For 20 films with (11-20) faces, the electron affinity and surface energy were calculated with LDA in CP2K and are given in the table.

| crystal | crystal structure | film | electron affinity (eV) | surface energy (J/m²) |
|---|---|---|---|---|
| NaYAsBr(11-20) | R3m | 12.4 Å | 2.9 | 0.84 |
| ScZnAlO4(11-20) | R3m | 6.5 Å | 2.9 | 0.58 |
| GaTlAsP(11-20) | R3m | 6.2 Å | 4.8 | 0.68 |
| Zn2TeSe(11-20) | P3m1 | 4.1 Å | 3.0 | 0.34 |
| Al3InBAs5(11-20) | R3m | 5.9 Å | 4.7 | 0.66 |
| HgGeSb2(11-20) | R3m | 4.5 Å | 4.5 | 0.36 |
| Ga2SbP(11-20) | P3m1 | 4.1 Å | 4.0 | 0.52 |
| CdPbSeS(11-20) | R3m | 4.0 Å | 3.7 | 0.27 |
| LaCuO2(11-20) | R-3m | 3.9 Å | 2.0 | 0.83 |
| CdHgSeS(11-20) | R3m | 8.4 Å | 4.7 | 0.37 |
| Y2O3(11-20) | P-3m1 | 5.5 Å | 1.9 | 1.88 |
| Cd2TeSe(11-20) | R3m | 4.5 Å | 3.7 | 0.31 |
| YSc2AlN4(11-20) | R3m | 7.9 Å | 3.0 | 2.70 |
| Cd2HgTe2Se(11-20) | P3m1 | 9.0 Å | 4.2 | 0.30 |
| AlN(11-20) | wurtzite | 9.3 Å | 2.8 | 2.60 |
| AlGaPN(11-20) | R3m | 5.3 Å | 4.8 | 0.97 |
| ZnCdSe2(11-20) | P3m1 | 4.1 Å | 3.6 | 0.36 |
| Ga2AsP(11-20) | P3m1 | 5.9 Å | 4.7 | 0.83 |
| Ca2IN(11-20) | R-3m | 5.6 Å | 2.8 | 0.86 |
| MgZn2CdO4(11-20) | P3m1 | 8.2 Å | 4.8 | 1.16 |

The 3 crystals that contain yttrium have a mean electron affinity of 2.6 eV. The others have a mean electron affinity of 3.9 eV. No clear trend links the electron affinity to the surface energy here.